The following table contains calculated values of the mean nearest-neighbour distance and surface energy for 9 films with (11-20) faces. The calculations were performed in MACE 0.3.16 with MACE-MPA-0.

| crystal | crystal structure | film | mean nearest-neighbour distance (Å) | surface energy (J/m²) |
|---|---|---|---|---|
| CaIn2(11-20) | P6_3/mmc | 7.3 Å | 3.1312 | 0.660 |
| ScTe(11-20) | NiAs type | 10.1 Å | 2.8845 | 0.670 |
| Ga2In3As2P3(11-20) | R3m | 4.1 Å | 2.4595 | 0.467 |
| ZnHgTeS(11-20) | R3m | 6.5 Å | 2.4535 | 0.189 |
| MgTiNi2Bi2(11-20) | R3m | 4.3 Å | 2.4493 | 0.770 |
| CoNiPt2Si2(11-20) | R3m | 3.9 Å | 2.2702 | 1.595 |
| TiAlN2(11-20) | R-3m | 7.2 Å | 2.0033 | 2.291 |
| NbSi3C4(11-20) | P3m1 | 4.7 Å | 1.8626 | 2.109 |
| AlCuO2(11-20) | P6_3/mmc | 7.1 Å | 1.8427 | 1.289 |

In general, crystals with a higher surface energy have a smaller mean nearest-neighbour distance, although the relation is not strict. One exception is CaIn2(11-20), compared with ZnHgTeS(11-20). Although the surface energy of CaIn2(11-20) is higher (0.660 J/m² against 0.189 J/m²), its mean nearest-neighbour distance (3.1312 Å) is larger than that of ZnHgTeS(11-20) (2.4535 Å). The highest surface energy in the table belongs to TiAlN2(11-20) (2.291 J/m²). The lowest belongs to ZnHgTeS(11-20) (0.189 J/m²).